This brief covers 7 films with (100) faces that contain selenium. For each, it gives density of states near the Fermi level, surface energy and work function. The values come from PBEsol calculations run in Quantum ESPRESSO 7.5.

| crystal | crystal structure | film | DOS within 0.2 eV of the Fermi level (states/eV per atom) | surface energy (J/m²) | work function (eV) |
|---|---|---|---|---|---|
| CuSe2(100) | Pnnm | 15.0 Å | 0.44 | 0.530 | 5.040 |
| Cd5Se4S(100) | Immm | 5.9 Å | 0.39 | 0.705 | 4.994 |
| TlCu2Se2(100) | I4/mmm | 3.8 Å | 0.30 | 0.356 | 4.899 |
| Cu2GeSe2S(100) | Imm2 | 11.7 Å | 0.43 | 0.406 | 5.172 |
| NbPSe(100) | Immm | 8.6 Å | 0.53 | 1.461 | 4.886 |
| Cu2GeSe3(100) | Imm2 | 6.0 Å | 0.40 | 0.393 | 5.133 |
| Cu3Se2(100) | P-42_1m | 6.2 Å | 0.70 | 1.161 | 5.381 |

- Sorting by density of states near the Fermi level roughly sorts by surface energy too. The crystals with a higher density of states near the Fermi level mostly show a higher surface energy.
- Cu2GeSe2S(100) goes against this trend. Its density of states near the Fermi level is higher than that of Cd5Se4S(100), 0.43 states/eV per atom against 0.39 states/eV per atom. Yet its surface energy is lower, 0.406 J/m² against 0.705 J/m².
- The highest density of states near the Fermi level belongs to Cu3Se2(100), at 0.70 states/eV per atom. The lowest belongs to TlCu2Se2(100), at 0.30 states/eV per atom.